# Crystals of space group C222_1: band gaps

The following 9 crystals of space group C222_1 were calculated with LDA in VASP, and the table reports their band gaps. Structural relaxation was carried out beforehand with r2SCAN, and the resulting structures were used without further change. The mean atomic mass given in the table is derived from the composition alone.

```
crystal,band gap (eV),mean atomic mass (u)
GeO2,3.4,34.9
SnPbF4,3.1,67.0
SnO2,2.1,50.2
AlB2Sb3,0.4,69.0
SiGeO4,4.3,27.5
SnSiO4,3.0,35.1
CO2,6.8,14.7
SiO2,5.5,20.0
AlGa2Sb3,0.3,88.6
```

The band gap is largest for CO2 and smallest for AlGa2Sb3, with values of 6.8 eV and 0.3 eV respectively. Crystals with a higher mean atomic mass tend to have a smaller band gap, although the trend is not without exceptions.

A case that does not fit is the comparison of SnPbF4 (mean atomic mass 67.0 u, band gap 3.1 eV) with SnO2 (mean atomic mass 50.2 u, band gap 2.1 eV), where the higher mean atomic mass is accompanied by a larger band gap. The band gap falls monotonically along CO2 6.8 eV, SiO2 5.5 eV, GeO2 3.4 eV, SnO2 2.1 eV, in which only one element changes down the group. Of the crystals in the table, 6 contain oxygen. Their mean band gap is 4.2 eV, while that of the rest is 1.3 eV.